Computed density of states near the Fermi level, formation energy and maximum atomic spin moment across crystals of three elements

So far, 8 crystals of three elements have been calculated with PBEsol in Quantum ESPRESSO, and their density of states near the Fermi level, formation energy and maximum atomic spin moment are listed in the table. Unlike the other columns, the mean atomic mass comes from the formula and not from the calculations.

```
crystal	structure	DOS within 0.2 eV of the Fermi level (states/eV per atom)	mean atomic mass (u)	formation energy (eV/atom)	max. spin moment of an atom (μB)
GaFe2Co3	P4/mmm	0.5	60	-0.13	2.79
Li4VO4	I-4	0.5	16	-2.11	0.66
Cr3CN2	Immm	0.8	33	-0.32	1.32
Al5Co4Au	Cm	0.8	57	-0.33	0.68
Fe3Ni2Re3	Amm2	0.9	105	0.02	1.68
CoCuPd	P-3m1	0.9	76	0.10	1.85
MnNi2Cu2	I4/mmm	1.2	60	0.13	2.73
MnCoSn2	Heusler	1.5	88	0.24	2.64
```

At 2.79 μB, the maximum atomic spin moment of GaFe2Co3 is the largest in the set, while Li4VO4 comes lowest with 0.66 μB. As a rule, a larger maximum atomic spin moment goes along with a higher formation energy in this table. The trend does not hold for GaFe2Co3 and CoCuPd. Although GaFe2Co3 has the larger maximum atomic spin moment (2.79 μB against 1.85 μB), its formation energy is lower: −0.13 eV/atom against 0.10 eV/atom.